The table below holds 7 crystals of space group P3m1. Its columns give the effective electron mass and minimum direct gap. The values come from calculations with mBJ in VASP 6.6.1. Before these calculations, all structures had been relaxed with PBEsol. The column for mean atomic mass comes from the chemical formula alone.

| crystal | electron mass (mₑ) | minimum direct gap (eV) | mean atomic mass (u) |
|---|---|---|---|
| InBN2 | 0.261 | 1.527 | 38 |
| Zn2CdTeSe2 | 0.181 | 1.890 | 88 |
| LiGaS2 | 0.300 | 1.933 | 35 |
| SiGeSn4O8 | 0.596 | 1.936 | 50 |
| LuCuPI | 0.485 | 2.281 | 99 |
| GaBN2 | 0.403 | 4.212 | 27 |
| AlBN2 | 0.496 | 5.998 | 16 |

Crystals with a larger effective electron mass mostly have a larger minimum direct gap as well. This is a tendency, not a strict rule. Compare SiGeSn4O8 with GaBN2. The effective electron mass of SiGeSn4O8 is larger, 0.596 mₑ against 0.403 mₑ. But the minimum direct gap of SiGeSn4O8 is smaller, 1.936 eV against 4.212 eV. Down one group, in the series AlBN2 5.998 eV, GaBN2 4.212 eV, InBN2 1.527 eV, the minimum direct gap decreases steadily.